For 8 point defects in crystals that contain sulfur, the gap between filled and empty levels and maximum atomic spin moment were calculated with HSE03 in VASP 6.6.1, and the results are collected in the following table. All calculations were performed on structures that had been relaxed with PBE+D3(BJ) beforehand.

```
crystal  crystal structure                                                                    defect  gap between filled and empty levels (eV)  max. spin moment of an atom (μB)
Hf2TiS6               C2/m                                                 V-doped, cell of 36 atoms                                      0.52                               1.1
LiH3CS3             Pna2_1                                 H vacancy (site 3 of 3), cell of 63 atoms                                      1.39                               0.3
MoS2              P6_3/mmc        Bi-doped, +1% biaxial strain in the (0001) plane, cell of 24 atoms                                      0.00                               0.3
WSeS                 P-3m1                                                Cl-doped, cell of 24 atoms                                      0.00                               0.2
WMoS4                P-6m2                                                Cl-doped, cell of 24 atoms                                      0.00                               0.2
SnSeS                 P3m1      P-doped, +0.75% biaxial strain in the (0001) plane, cell of 27 atoms                                      0.04                               0.1
BiSbS3                  Cm                                                Cd-doped, cell of 30 atoms                                      0.19                               0.1
HfS2             CdI2 type  H interstitial, +3% biaxial strain in the (0001) plane, cell of 28 atoms                                      0.28                               0.1
```

The maximum atomic spin moment and the gap between filled and empty levels do not appear to be related in any clear way for the crystals listed here.